Results for crystals of space group Pa-3: volume per atom and density

The table lists volume per atom and density for 10 crystals of space group Pa-3, calculated with PBE+D3(BJ) in VASP. Mean atomic masses come directly from the formulas, not from the calculations.

| crystal | volume per atom (Å³) | mean atomic mass (u) | density (g/cm³) |
|---|---|---|---|
| RuS2 | 14.58 | 55.1 | 6.3 |
| InAs | 25.90 | 94.9 | 6.1 |
| NiTe2 | 21.08 | 104.6 | 8.2 |
| IrTe2 | 22.53 | 149.1 | 11.0 |
| ZrTe2 | 29.42 | 115.5 | 6.5 |
| ZrSe2 | 23.76 | 83.1 | 5.8 |
| BaSb2 | 44.39 | 127.0 | 4.7 |
| ZrS2 | 20.67 | 51.8 | 4.2 |
| AsP2 | 18.34 | 45.6 | 4.1 |
| ZnSe2 | 20.50 | 74.4 | 6.0 |

Crystals whose volume per atom is larger tend to have a higher mean atomic mass as well. An exception: InAs has the larger volume per atom (25.90 Å³ against 22.53 Å³ for IrTe2) but a lower mean atomic mass (94.9 u against 149.1 u).